Gap between filled and empty levels and maximum atomic spin moment across point defects in crystals that contain yttrium

We calculated the gap between filled and empty levels and maximum atomic spin moment of 8 point defects in crystals that contain yttrium with r2SCAN+D3(BJ), using the unnamed code, and collect the values below. The crystal structures had been relaxed with r2SCAN before these calculations.

\begin{tabular}{lrrrr}
\hline
crystal & crystal structure & defect & gap between filled and empty levels (eV) & max. spin moment of an atom (μB) \\
\hline
YScSi2O7 & C2 & Al-doped, cell of 33 atoms & 0.523 & 0.54 \\
Y2Sc4O9 & R3 & Sc vacancy (5-fold site), cell of 59 atoms & 0.750 & 0.49 \\
YSc4N5 & C2/m & Sc vacancy (site 2 of 2), cell of 49 atoms & 0.000 & 0.42 \\
Ba2YInTe5 & Cmc2\_1 & Sb-doped, cell of 36 atoms & 0.457 & 0.35 \\
Y2Si2O7 & P2\_1/m & Ba-doped, cell of 44 atoms & 0.550 & 0.34 \\
YScSiO5 & C2 & Cl-doped, cell of 32 atoms & 0.625 & 0.28 \\
YGaO3 & Pnma & Zn-doped, cell of 40 atoms & 0.034 & 0.18 \\
Y2O3 & R-3c & Li interstitial, cell of 31 atoms & 0.816 & 0.08 \\
\hline
\end{tabular}

Across the table, the maximum atomic spin moment and the gap between filled and empty levels vary without a clear connection. Al-doped YScSi2O7 reaches the largest maximum atomic spin moment in the table (0.54 μB), while the Li interstitial in Y2O3 has the smallest (0.08 μB). The 4 crystals that contain scandium have a mean maximum atomic spin moment of 0.43 μB, the others one of 0.24 μB.